## Calculated effective hole mass, band gap and effective electron mass for crystals that contain sulfur

This table holds calculated effective hole mass, band gap and effective electron mass for 6 crystals that contain sulfur. The calculations used TPSS and were run in VASP. The crystal structures used here had been relaxed beforehand with r2SCAN+D3(BJ). I did not calculate the mean atomic mass. It comes directly from the chemical formula.

| crystal | structure | hole mass (mₑ) | mean atomic mass (u) | band gap (eV) | electron mass (mₑ) |
|---|---|---|---|---|---|
| W3MoS12 | P4 | 1.7 | 64.51 | 0.88 | 0.4 |
| WMoS6 | P4cc | 1.5 | 59.02 | 0.94 | 0.4 |
| HfSn3S8 | C2/m | 0.8 | 65.92 | 0.68 | 0.5 |
| HfSnSe3S | P3m1 | 0.3 | 94.36 | 0.37 | 0.4 |
| In3TeSeS | Cm | 0.3 | 97.18 | 0.68 | 0.1 |
| In4Se3S | Cm | 0.2 | 91.03 | 0.67 | 0.1 |

Crystals with a larger effective hole mass mostly have a larger band gap as well. The tendency does not hold for W3MoS12 and WMoS6. With 1.7 mₑ against 1.5 mₑ, W3MoS12 has the larger effective hole mass, but its band gap, 0.88 eV, is smaller than that of WMoS6, 0.94 eV. The largest band gap in the table belongs to WMoS6 (0.94 eV), the smallest to HfSnSe3S (0.37 eV).